### Crystals that contain silicon: band gaps

The values in the table are computed ones: the band gaps of 7 crystals that contain silicon, from G0W0@HSE06 runs in VASP. We did not relax the structures with the same method. They had been relaxed with PBEsol before these calculations. The mean atomic mass is included for reference and is simply worked out from the formula of each crystal.

```
crystal               mean atomic mass (u)  band gap (eV)
Si2N2O (Cmc2_1)                      20.04           7.51
ZnSiAs2 (I-42d)                      60.83           1.85
ZnSiP2 (I-42d)                       38.85           2.16
Zn2Si2AsP3 (C2)                      44.35           2.04
Zn2Si2As3P (C2)                      55.33           1.89
SiO2 (P4_12_12)                      20.03           9.27
ZnSiAsP (I2_12_12_1)                 49.84           2.00
```

The order by band gap and the order by mean atomic mass are exact mirror images for all crystals in the table. SiO2 has the largest band gap in the table, at 9.27 eV, and ZnSiAs2 has the smallest band gap, at 1.85 eV. The 4 crystals that contain arsenic have a mean band gap of 1.95 eV, the others one of 6.31 eV.